**Calculated values of change in volume per atom and distance to the site's neighbours for point defects in crystals that contain zinc**

We calculated the change in volume per atom and distance to the site's neighbours of 16 point defects in crystals that contain zinc with PBEsol as implemented in SIESTA 5.4.2, and the values are collected in the table.

```json
[
  {"crystal": "ScZn3", "crystal structure": "P6_3/mmc", "defect": "16.7% Hf", "change in volume (%)": -0.19, "mean distance to neighbours (Å)": 2.810},
  {"crystal": "ZnTe", "crystal structure": "P6_222", "defect": "16.7% Bi", "change in volume (%)": 0.86, "mean distance to neighbours (Å)": 2.784},
  {"crystal": "ZnCuAgSnTe4", "crystal structure": "I-4", "defect": "Ga-doped, cell of 40 atoms", "change in volume (%)": 0.64, "mean distance to neighbours (Å)": 2.682},
  {"crystal": "Zn5CdTe6", "crystal structure": "Cm", "defect": "20% Li", "change in volume (%)": -0.16, "mean distance to neighbours (Å)": 2.662},
  {"crystal": "Zn2Cd2TeSe3", "crystal structure": "P3m1", "defect": "25% Al", "change in volume (%)": -0.91, "mean distance to neighbours (Å)": 2.577},
  {"crystal": "ZnHgSeS", "crystal structure": "R3m", "defect": "25% Au, +3% biaxial strain in the (0001) plane", "change in volume (%)": -1.20, "mean distance to neighbours (Å)": 2.569},
  {"crystal": "Zn3SeS2", "crystal structure": "R3m", "defect": "8.33% Cl", "change in volume (%)": 2.22, "mean distance to neighbours (Å)": 2.548},
  {"crystal": "Cu2ZnSnS4", "crystal structure": "I-4", "defect": "Se-doped, cell of 40 atoms", "change in volume (%)": -0.05, "mean distance to neighbours (Å)": 2.501},
  {"crystal": "MgZnO2", "crystal structure": "P3m1", "defect": "25% La", "change in volume (%)": 7.89, "mean distance to neighbours (Å)": 2.347},
  {"crystal": "ZnHgS2", "crystal structure": "Cm", "defect": "11.1% Al", "change in volume (%)": -0.56, "mean distance to neighbours (Å)": 2.304},
  {"crystal": "Zn4Te2SeS", "crystal structure": "P3m1", "defect": "B-doped, cell of 32 atoms", "change in volume (%)": -1.86, "mean distance to neighbours (Å)": 2.257},
  {"crystal": "Sc2ZnSnO6", "crystal structure": "R3", "defect": "8.33% N", "change in volume (%)": 0.90, "mean distance to neighbours (Å)": 2.187},
  {"crystal": "MgZn3O4", "crystal structure": "P3m1", "defect": "8.33% In", "change in volume (%)": 2.84, "mean distance to neighbours (Å)": 2.114},
  {"crystal": "Zn2CdO3", "crystal structure": "R3", "defect": "4.17% N", "change in volume (%)": -0.14, "mean distance to neighbours (Å)": 1.948},
  {"crystal": "ZnO", "crystal structure": "zinc blende", "defect": "3.7% N", "change in volume (%)": -0.06, "mean distance to neighbours (Å)": 1.938},
  {"crystal": "ZnGeH6", "crystal structure": "R-3", "defect": "Cu-doped, cell of 32 atoms", "change in volume (%)": -10.39, "mean distance to neighbours (Å)": 1.626}
]
```

In this set of crystals, the distance to the site's neighbours varied without any apparent dependence on the change in volume per atom.